## Calculated density of states near the Fermi level and maximum atomic spin moment of crystals of four elements

We report the density of states near the Fermi level and maximum atomic spin moment of 7 crystals of four elements, calculated at the LAK level with VASP. All structures had been optimised with PBEsol before the present calculations.

```
crystal            DOS within 0.2 eV of the Fermi level (states/eV per atom)  max. spin moment of an atom (μB)
Mn2NiAuSb2 (R3m)                                                         0.2                              4.20
La2FeSnS6 (Fm-3m)                                                        0.4                              3.33
CaMnFeAs2 (I-4m2)                                                        0.5                              3.30
VPdPtSi (Pmc2_1)                                                         0.4                              1.98
CoCuAgSn (F-43m)                                                         0.3                              1.77
VPb2AsO6 (Pmm2)                                                          0.2                              0.58
Ti3CrCN3 (Pm)                                                            0.3                              0.41
```

Mn2NiAuSb2 shows the largest maximum atomic spin moment of the set (4.20 μB). At the other end lies Ti3CrCN3, with 0.41 μB. The density of states near the Fermi level and the maximum atomic spin moment do not appear to be related in any systematic way here.